**Table: maximum shift of a host atom and outward shift of the neighbours of point defects in crystals that contain cobalt**

This table holds the calculated maximum shift of a host atom and outward shift of the neighbours of 17 point defects in crystals that contain cobalt. The calculations were done in SevenNet 0.13.0 at the SevenNet-l3i5 level.

```
crystal     crystal structure                                             defect  max. shift of a host atom (Å)  mean outward shift of neighbours (Å)
CoSb3                    Im-3                Sb-on-Co antisite, cell of 32 atoms                          0.431                                  0.34
Co2NiS4                spinel                        S vacancy, cell of 27 atoms                          0.333                                  0.25
Co2NiSi6                P-3m1                Si-on-Co antisite, cell of 36 atoms                          0.132                                  0.12
Al9Co7                  Pm-3m  Al-on-Co antisite (site 2 of 3), cell of 32 atoms                          0.096                                  0.08
Al4CoCu2Ir               Cmm2                       Co vacancy, cell of 31 atoms                          0.113                                  0.03
Li4CoCuO4                P2/m                Co-on-Cu antisite, cell of 40 atoms                          0.025                                  0.02
TiAlCo4                 F-43m                       Al vacancy, cell of 23 atoms                          0.053                                  0.00
Co2NiRuSi8             I4/mmm                       Si vacancy, cell of 23 atoms                          0.287                                 -0.02
TiCoSi                  P-62m                       Ti vacancy, cell of 26 atoms                          0.256                                 -0.03
CoSi2                fluorite                       Si vacancy, cell of 23 atoms                          0.048                                 -0.04
Al6CoPt3                 P3m1  Co-on-Al antisite (site 4 of 6), cell of 30 atoms                          0.189                                 -0.04
HfCo2             cubic Laves                       Hf vacancy, cell of 23 atoms                          0.450                                 -0.05
TaNbCo4                 F-43m                       Co vacancy, cell of 23 atoms                          0.135                                 -0.11
CoAgO2                   R-3m                        O vacancy, cell of 27 atoms                          0.351                                 -0.11
FeCo                CsCl type                       Co vacancy, cell of 31 atoms                          0.166                                 -0.16
VCoNiSi3                  R3m          V vacancy (4-fold site), cell of 35 atoms                          0.202                                 -0.17
HfCoNiSi2               I-4m2                       Ni vacancy, cell of 24 atoms                          0.241                                 -0.23
```

Of all crystals here, the Co-on-Cu antisite in Li4CoCuO4 comes out with the smallest maximum shift of a host atom, 0.025 Å. At the other end is the Hf vacancy in HfCo2, with 0.450 Å. For these crystals, the outward shift of the neighbours and the maximum shift of a host atom appear to be unrelated.